### Computed density of states near the Fermi level and defect formation energy across point defects in crystals that contain silicon

The table below lists the density of states near the Fermi level and defect formation energy of 13 point defects in crystals that contain silicon, all calculated with PBE in VASP.

```
crystal,crystal structure,defect,DOS within 0.4 eV of the Fermi level (states/eV per atom),defect formation energy (eV)
TiSiGe,C2/c,"Ge-on-Ti antisite, cell of 36 atoms",0.425,4.11
NiSi,Pnma,"Si-on-Ni antisite, cell of 32 atoms",0.349,3.73
CoNiSi4,R-3m,"Si-on-Co antisite, cell of 36 atoms",0.284,3.38
Si6GeSnC6,R3m,"C vacancy (site 5 of 6), cell of 41 atoms",0.194,3.11
Ta2W2Si7Ge,Imm2,"Si vacancy (site 4 of 7), cell of 23 atoms",0.376,2.86
W3MoSi8,Immm,"Si vacancy (site 2 of 3), cell of 35 atoms",0.296,2.52
W2MoSi5Ge,Cm,"Si vacancy (next to 1 Ge, 1 Mo, 4 Si and 4 W), cell of 26 atoms",0.360,2.50
Si2Ge5Sn,R3m,"Ge vacancy (site 4 of 5), cell of 31 atoms",0.192,2.39
PtSi,Pnma,"H interstitial, cell of 33 atoms",0.268,1.60
Si7Ge,R3,"Ge interstitial, cell of 33 atoms",0.228,1.42
Pt4Si3Ge3,P-6m2,"Ge vacancy (6-fold site), cell of 29 atoms",0.351,1.14
Si4Ge2SnC3,P3m1,"Ge vacancy (4-fold site), cell of 29 atoms",0.158,0.15
VFeCoSi,F-43m,"Co-on-Fe antisite, cell of 32 atoms",0.643,0.07
```

If you sort by defect formation energy, the Ge-on-Ti antisite in TiSiGe comes out on top with 4.11 eV, while the Co-on-Fe antisite in VFeCoSi sits at the bottom with 0.07 eV. In this table, defect formation energy and density of states near the Fermi level do not appear to be related in any clear way.

All defects here carry no charge. Their energies refer to atoms exchanged with the pure elements.